# Table of films with (010) faces with electron affinity, ionisation energy and minimum direct gap

The table below lists the electron affinity, ionisation energy and minimum direct gap of 19 films with (010) faces, all calculated with PBE+D3(BJ) in CP2K 2026.2. Before these calculations, the structures had been relaxed with a different method, PBEsol.

| crystal | crystal structure | film | electron affinity (eV) | ionisation energy (eV) | minimum direct gap (eV) |
|---|---|---|---|---|---|
| In2CuAuO4(010) | C2/m | 5.0 Å | 4.39 | 4.5 | 0.273 |
| Al2GaInN4(010) | Cm | 6.4 Å | 3.97 | 5.6 | 1.674 |
| CuAsS(010) | Pnma | 5.6 Å | 4.04 | 4.9 | 0.897 |
| MgZn2CdO4(010) | Cm | 6.7 Å | 4.27 | 5.8 | 1.491 |
| GaAlN2(010) | Pmc2_1 | 16.3 Å | 3.44 | 5.8 | 2.519 |
| SnSiO4(010) | Cmmm | 12.9 Å | 5.67 | 7.2 | 1.607 |
| GaAuO3(010) | Cc | 6.3 Å | 5.03 | 6.6 | 1.633 |
| ZnCd3HgTe5(010) | Cm | 6.8 Å | 3.65 | 5.1 | 1.423 |
| SiGeO4(010) | P2_1/c | 4.3 Å | 5.64 | 8.7 | 3.109 |
| AlGaInP3(010) | Imm2 | 7.9 Å | 4.15 | 5.4 | 1.603 |
| AlGa2As3(010) | Imm2 | 6.0 Å | 4.93 | 5.2 | 0.767 |
| Al2InP3(010) | Imm2 | 5.9 Å | 5.22 | 5.6 | 0.718 |
| AlInB2Sb4(010) | Cm | 4.0 Å | 4.05 | 5.0 | 1.043 |
| AlGaB2N4(010) | Cm | 5.7 Å | 2.88 | 5.4 | 2.543 |
| SiGe3Sn2(010) | Cm | 4.2 Å, H-capped | 3.13 | 5.0 | 2.050 |
| InTe(010) | C2/m | 8.9 Å | 4.40 | 4.9 | 0.692 |
| AlBPN(010) | Cm | 7.7 Å | 4.05 | 4.5 | 0.569 |
| AlGaS3(010) | Cm | 5.4 Å | 4.02 | 5.7 | 1.716 |
| Na3AlGeSe(010) | Ima2 | 13.8 Å | 2.21 | 2.7 | 0.686 |

On the whole, minimum direct gap and ionisation energy rise together here. Where the minimum direct gap is larger, the ionisation energy is usually higher as well. AlGaB2N4(010) and SnSiO4(010) go against the trend. The minimum direct gap is larger for AlGaB2N4(010) (2.543 eV versus 1.607 eV), but the ionisation energy of AlGaB2N4(010) (5.4 eV) is lower than that of SnSiO4(010) (7.2 eV). Averaged over the 3 crystals that contain silicon, the ionisation energy comes to 7.0 eV, compared with 5.2 eV for the remaining ones.